Listed below are 9 crystals of two elements with their refractive index and static permittivity, as obtained from r2SCAN+D3(BJ)-ATM calculations in the unnamed plane-wave code.

```json
[
  {"crystal": "BSb (zinc blende)", "long-wavelength refractive index": 3.3, "static relative permittivity": 11.34},
  {"crystal": "LiCl (rock salt)", "long-wavelength refractive index": 1.7, "static relative permittivity": 11.33},
  {"crystal": "TiO2 (Fd-3m)", "long-wavelength refractive index": 1.7, "static relative permittivity": 6.74},
  {"crystal": "BaO2 (I4/mmm)", "long-wavelength refractive index": 1.8, "static relative permittivity": 13.56},
  {"crystal": "Ga2S3 (Cc)", "long-wavelength refractive index": 2.4, "static relative permittivity": 9.35},
  {"crystal": "ZnSe (P4_2/mnm)", "long-wavelength refractive index": 2.5, "static relative permittivity": 8.82},
  {"crystal": "BN (zinc blende)", "long-wavelength refractive index": 2.1, "static relative permittivity": 6.91},
  {"crystal": "BP (zinc blende)", "long-wavelength refractive index": 3.0, "static relative permittivity": 8.83},
  {"crystal": "BAs (zinc blende)", "long-wavelength refractive index": 3.0, "static relative permittivity": 9.35}
]
```

The highest static permittivity in the table belongs to BaO2 (13.56), the lowest static permittivity to TiO2 (6.74). Sorting the entries by static permittivity does not bring the refractive index into any clear order. BSb and LiCl have nearly the same static permittivity (11.34 and 11.33), but their refractive index differs clearly: 3.3 and 1.7.